## The maximum zone-centre phonon frequency without LO shift and minimum optical phonon frequency of crystals of four elements

We calculated the maximum zone-centre phonon frequency without LO shift and minimum optical phonon frequency of 11 crystals of four elements with PBEsol in the unnamed code. The table reports the results. The formula alone fixes the mean atomic mass listed in the table.

<table>
<tr><th>crystal</th><th>mean atomic mass (u)</th><th>max. phonon at Γ, no LO shift (cm⁻¹)</th><th>min. optical phonon at Γ (cm⁻¹)</th></tr>
<tr><td>TiTa2CrW2 (C2/m)</td><td>138</td><td>413</td><td>116.77</td></tr>
<tr><td>AlB2PN2 (Imm2)</td><td>18</td><td>1246</td><td>113.14</td></tr>
<tr><td>Zr2Mo2SiC3 (P6_3mc)</td><td>55</td><td>649</td><td>62.84</td></tr>
<tr><td>SrAlGaS4 (P4/nbm)</td><td>45</td><td>479</td><td>58.11</td></tr>
<tr><td>Hf3Al2WC2 (P3m1)</td><td>100</td><td>649</td><td>57.31</td></tr>
<tr><td>InAgAu2Sn2 (Immm)</td><td>142</td><td>144</td><td>35.86</td></tr>
<tr><td>GaIn4AsP4 (R3m)</td><td>73</td><td>352</td><td>35.01</td></tr>
<tr><td>CaLa3As3S (P-6m2)</td><td>89</td><td>280</td><td>−35.76</td></tr>
<tr><td>RbKCuBr4 (I-4m2)</td><td>73</td><td>228</td><td>−39.27</td></tr>
<tr><td>CsRbOs4O12 (I-4m2)</td><td>65</td><td>758</td><td>−70.42</td></tr>
<tr><td>LuAl2GaO6 (P4/mmm)</td><td>39</td><td>842</td><td>−385.27</td></tr>
</table>

The minimum optical phonon frequency is highest for TiTa2CrW2 (116.77 cm⁻¹). It is lowest for LuAl2GaO6 (−385.27 cm⁻¹). No clear trend links the maximum zone-centre phonon frequency without LO shift to the minimum optical phonon frequency here.

A negative frequency in this table stands for an imaginary mode. The presence of an imaginary mode means that this form of the structure is not stable.